# Calculated volume per atom, minimum direct gap and formation energy in crystals of space group P3m1

Calculated volume per atom, minimum direct gap and formation energy are given here for 11 crystals of space group P3m1. The method is PBE, and the program is SIESTA. Mean atomic masses come from the chemical formula alone.

```json
[
  {"crystal": "ScGa2B3N6", "volume per atom (Å³)": 9.27, "minimum direct gap (eV)": 2.48, "formation energy (eV/atom)": -0.6824, "mean atomic mass (u)": 25.1},
  {"crystal": "BaBeS2", "volume per atom (Å³)": 26.42, "minimum direct gap (eV)": 2.33, "formation energy (eV/atom)": -1.0005, "mean atomic mass (u)": 52.6},
  {"crystal": "Be3CdSe2S2", "volume per atom (Å³)": 18.29, "minimum direct gap (eV)": 2.24, "formation energy (eV/atom)": -0.7510, "mean atomic mass (u)": 45.2},
  {"crystal": "MgZn5O6", "volume per atom (Å³)": 12.27, "minimum direct gap (eV)": 1.15, "formation energy (eV/atom)": -1.7848, "mean atomic mass (u)": 37.3},
  {"crystal": "Zn2GeO3", "volume per atom (Å³)": 13.68, "minimum direct gap (eV)": 1.05, "formation energy (eV/atom)": -1.2846, "mean atomic mass (u)": 41.9},
  {"crystal": "Zn3HgS4", "volume per atom (Å³)": 21.38, "minimum direct gap (eV)": 1.00, "formation energy (eV/atom)": -0.7734, "mean atomic mass (u)": 65.6},
  {"crystal": "BaInAs", "volume per atom (Å³)": 33.91, "minimum direct gap (eV)": 0.89, "formation energy (eV/atom)": -0.7998, "mean atomic mass (u)": 109.0},
  {"crystal": "Zn3Cd3Se2S4", "volume per atom (Å³)": 23.90, "minimum direct gap (eV)": 0.82, "formation energy (eV/atom)": -0.7228, "mean atomic mass (u)": 68.3},
  {"crystal": "ZnCdSe2", "volume per atom (Å³)": 26.35, "minimum direct gap (eV)": 0.78, "formation energy (eV/atom)": -0.6032, "mean atomic mass (u)": 83.9},
  {"crystal": "AlBAs2", "volume per atom (Å³)": 19.00, "minimum direct gap (eV)": 0.35, "formation energy (eV/atom)": -0.0243, "mean atomic mass (u)": 46.9},
  {"crystal": "Cd3Hg5S8", "volume per atom (Å³)": 26.02, "minimum direct gap (eV)": 0.15, "formation energy (eV/atom)": -0.5583, "mean atomic mass (u)": 99.8}
]
```

The table shows a tendency. As the volume per atom grows, the mean atomic mass mostly grows as well. The tendency fails for BaBeS2 and Zn3Cd3Se2S4. The volume per atom is 26.42 Å³ for BaBeS2 and 23.90 Å³ for Zn3Cd3Se2S4. The mean atomic mass is 52.6 u for BaBeS2 and 68.3 u for Zn3Cd3Se2S4, so that of BaBeS2 is lower.